## Overview of the calculated band gaps of crystals that contain potassium

Calculations with rSCAN, carried out in Quantum ESPRESSO 7.5, provided the band gaps of the 12 crystals that contain potassium given in the table. The crystal structures were relaxed beforehand with r2SCAN. The mean atomic mass is not a calculated quantity. It follows directly from the chemical formula.

| crystal | structure | mean atomic mass (u) | band gap (eV) |
|---|---|---|---|
| CsK2NaCl4 | Amm2 | 47.0 | 4.387 |
| K3SiF7 | P4/mbm | 25.3 | 7.070 |
| CsKCl2 | Cmcm | 60.7 | 5.080 |
| K3SiH7 | P4/mbm | 13.9 | 3.394 |
| KBaI3 | P4/mbm | 111.4 | 3.837 |
| CsKAg2F6 | I422 | 50.2 | 0.000 |
| KSrI3 | P4/mbm | 101.5 | 4.016 |
| KSrCl3 | P4/mbm | 46.6 | 5.295 |
| KTaO3 | R-3 | 53.6 | 4.625 |
| KNbO3 | P4mm | 36.0 | 1.999 |
| KS | P6_3/mmc | 35.6 | 0.000 |
| KNaCl2 | Cmcm | 33.2 | 3.932 |

No clear relation between the band gap and the mean atomic mass is apparent in this table.